For 8 crystals of space group I4_1/amd, the Debye temperature, Young's modulus, maximum zone-centre phonon frequency without LO shift and mean nearest-neighbour distance were calculated with SevenNet-0 in SevenNet 0.13.0. The values are collected in the following table.

```
crystal  elastic Debye temperature (K)  Young's modulus (GPa)  max. phonon at Γ, no LO shift (cm⁻¹)  mean nearest-neighbour distance (Å)
TiO2                               533                 134.59                                 545.8                                 1.95
MnPbSe2                            220                  69.02                                 165.2                                 2.85
MnCdSe2                            260                  77.57                                 167.8                                 2.77
BSbO4                              692                 284.27                                 947.6                                 1.59
HfO2                               336                 131.99                                 603.8                                 2.07
CaZnO2                             464                 127.26                                 475.1                                 2.11
HfNbO4                             444                 198.93                                 591.4                                 2.19
ZrSiO4                             666                 236.29                                 956.6                                 1.73
```

For most pairs of crystals, the one with the higher maximum zone-centre phonon frequency without LO shift also has the higher Young's modulus. The trend does not hold for HfO2 and TiO2. Although the maximum zone-centre phonon frequency without LO shift of HfO2 is higher, at 603.8 cm⁻¹ compared with 545.8 cm⁻¹, its Young's modulus is lower: 131.99 GPa against 134.59 GPa. The highest Young's modulus in the table belongs to BSbO4 (284.27 GPa), the lowest to MnPbSe2 (69.02 GPa).